This table covers 9 point defects in crystals that contain nitrogen. Its columns hold the substitution energy and maximum atomic spin moment, which we obtain from PBE calculations in VASP 6.6.1.

```
crystal,crystal structure,defect,substitution energy (eV),max. spin moment of an atom (μB)
Al3InN4,P-43m,"Cd-doped, cell of 32 atoms",2.403,0.112
Al4GaInN6,P3m1,"Hg-doped, cell of 36 atoms",6.618,0.143
SiGeN2O,Cm,"Al-doped, cell of 30 atoms",1.518,0.160
BaSrCa2N2Cl2,R3m,"Se-doped, cell of 32 atoms",1.802,0.195
Si3Ge3N8,Imm2,"B-doped, cell of 28 atoms",2.954,0.282
Si2GeN4,Pm,"C-doped, cell of 28 atoms",3.046,0.365
Ge3N4,P31c,"C-doped, cell of 28 atoms",2.243,0.384
Ti6CN5,Cmmm,"Cr-doped, cell of 24 atoms",2.743,2.066
GaN,wurtzite,"Mn-doped, cell of 36 atoms",1.675,3.521
```

In this table, the substitution energy and the maximum atomic spin moment show no clear relation. Mn-doped GaN has the largest maximum atomic spin moment in the table, 3.521 μB, and Cd-doped Al3InN4 has the smallest maximum atomic spin moment, 0.112 μB.

All defects here carry no charge. We compute their energies for atoms exchanged with the pure elements.